### Crystals of space group Pmmm that contain silicon: shear modulus, volume per atom and Debye temperature

Below are PBE results for 11 crystals of space group Pmmm that contain silicon. The calculations were run in VASP 6.6.1 and give the shear modulus, volume per atom and Debye temperature of each crystal.

```
crystal,shear modulus (GPa),volume per atom (Å³),elastic Debye temperature (K)
HfWSiGe,70,16.6,322
HfVSi2,57,15.3,363
ZrTaSi2,66,16.9,372
ZrVSi2,52,15.6,418
TiVSi2,57,13.8,487
NbVSi2,77,14.5,500
Hf4SiGeSn2O16,99,11.7,525
Hf2SiSnO8,98,11.6,529
HfSiGeSnO8,102,10.9,585
SiGeSn2O8,98,10.7,609
HfSi2GeO8,130,9.8,711
```

In this table, shear modulus and Debye temperature mostly rise together. A few crystals may depart from this. Compare HfWSiGe with ZrVSi2. The shear modulus is 70 GPa for HfWSiGe and 52 GPa for ZrVSi2. The Debye temperature, however, is 322 K for HfWSiGe and 418 K for ZrVSi2, so that of HfWSiGe is lower. Splitting the table helps here. The 5 crystals that contain oxygen average 105 GPa in shear modulus, and the rest average 63 GPa. For TiVSi2 57 GPa, ZrVSi2 52 GPa, HfVSi2 57 GPa, the shear modulus is not monotonic. The only change along the series is one element descending its group. Of all crystals listed, HfSi2GeO8 has the highest shear modulus (130 GPa). ZrVSi2 has the lowest shear modulus (52 GPa).